This table gives calculated values of the elastic constant C13, density and elastic constant C44 for 12 crystals that contain phosphorus. The calculations used r2SCAN and were carried out in the unnamed code. Of the quantities listed, the mean atomic mass alone is taken from the formula and not from the calculations.

| crystal | C13 (GPa) | density (g/cm³) | C44 (GPa) | mean atomic mass (u) |
|---|---|---|---|---|
| Al2PN (R3m) | 61.1 | 2.7 | 58 | 24.7 |
| CdP2 (I4_122) | 37.6 | 4.3 | 41 | 58.1 |
| GaInP2 (P-4m2) | 57.1 | 4.5 | 56 | 61.6 |
| MgSn2P2 (R-3m) | 29.4 | 4.8 | 36 | 64.7 |
| Ga2CuPSe2 (I-4m2) | 58.3 | 5.1 | 49 | 65.3 |
| Ga6Sb3As2P (P3m1) | 28.1 | 5.3 | 35 | 80.4 |
| BaCd2P2 (P-3m1) | 31.7 | 5.5 | 32 | 84.8 |
| In2SbP (R-3m) | 45.8 | 6.5 | 35 | 95.6 |
| Mo2SiP (P-6m2) | 173.4 | 7.1 | 184 | 62.7 |
| TaVMoP3 (P3m1) | 156.4 | 8.0 | 189 | 70.1 |
| GaRh5P (P4/mmm) | 195.0 | 10.5 | 95 | 87.9 |
| Hf2PC (P-3m1) | 103.3 | 10.9 | 65 | 100.0 |

- The elastic constant C44 and the elastic constant C13 vary largely in the same direction: a higher elastic constant C44 usually coincides with a higher elastic constant C13.
- One deviation concerns TaVMoP3 and GaRh5P. The elastic constant C44 is higher for TaVMoP3, at 189 GPa against 95 GPa, but the elastic constant C13 of TaVMoP3, 156.4 GPa, is lower than that of GaRh5P, 195.0 GPa.
- Among the crystals in the table, TaVMoP3 has the highest elastic constant C44, at 189 GPa, and BaCd2P2 has the lowest elastic constant C44, at 32 GPa.